**Volume per atom and density of crystals of space group Imm2 that contain phosphorus**

The table holds calculated volume per atom and density. It covers 13 crystals of space group Imm2 that contain phosphorus. The calculations used PET-MAD-S 1.6 in UPET 0.3.1. The mean atomic mass is taken directly from the formula.

| crystal | volume per atom (Å³) | density (g/cm³) | mean atomic mass (u) |
|---|---|---|---|
| P3N5 | 9.4 | 3.61 | 20.37 |
| Al5AsP4 | 21.0 | 2.64 | 33.37 |
| Al5As2P3 | 21.4 | 2.92 | 37.77 |
| Al6InAs2P5 | 21.9 | 3.15 | 41.53 |
| AlGaInP3 | 22.1 | 3.82 | 50.74 |
| AlGaSbP3 | 23.4 | 3.68 | 51.90 |
| Al2In3As2P3 | 24.5 | 4.34 | 64.12 |
| Ga3As2P | 21.9 | 4.92 | 65.00 |
| GaIn2P3 | 23.8 | 4.57 | 65.38 |
| GaIn2AsP2 | 24.7 | 4.89 | 72.71 |
| Ga3Sb2P | 25.7 | 5.21 | 80.61 |
| In3SbP2 | 28.5 | 5.14 | 88.03 |
| Ga3Bi2P | 27.6 | 6.59 | 109.68 |

The density ranges from 2.64 g/cm³ for Al5AsP4 to 6.59 g/cm³ for Ga3Bi2P. As a rule, the mean atomic mass is higher where the density is higher. The rule is not strict. An exception: P3N5 has a higher density than Al5As2P3 (3.61 g/cm³ against 2.92 g/cm³). Its mean atomic mass is lower all the same (20.37 u against 37.77 u). Heavier atoms raise density. Larger volume per atom lowers it. In Al5As2P3 the second effect wins: its volume per atom is 21.4 Å³, while that of P3N5 is 9.4 Å³. So Al5As2P3 is less dense. Split the table. The 6 crystals that contain aluminium average 3.42 g/cm³ in density. The others average 4.99 g/cm³. A calculated result says nothing about synthesis. Some of these crystals are known only on paper.